The table covers 10 crystals of two elements. Their density and volume per atom were not measured but calculated, using PBEsol+D3 as implemented in VASP 6.6.1.

\begin{tabular}{lrrr}
\hline
crystal & structure & density (g/cm³) & volume per atom (Å³) \\
\hline
InPd & CsCl type & 11.0 & 16.75 \\
LaRu2 & cubic Laves & 10.7 & 17.71 \\
BN & zinc blende & 3.5 & 5.83 \\
ScGa3 & Cu3Au type & 6.6 & 16.01 \\
TaN & NiAs type & 15.4 & 10.49 \\
NiSb & NiAs type & 9.2 & 16.31 \\
ZnS & zinc blende & 4.3 & 18.75 \\
HfS2 & CdI2 type & 6.5 & 20.80 \\
ZnSe & zinc blende & 5.5 & 21.73 \\
TaSe2 & CdI2 type & 9.2 & 20.29 \\
\hline
\end{tabular}

The table showed no evident trend linking the volume per atom to the density. Density was obtained as the mean atomic mass divided by the volume per atom. With the mass in u and the volume in Å³, the quotient was multiplied by 1.6605 to give g/cm³. The volume per atom was largest for ZnSe and smallest for BN, with values of 21.73 Å³ and 5.83 Å³.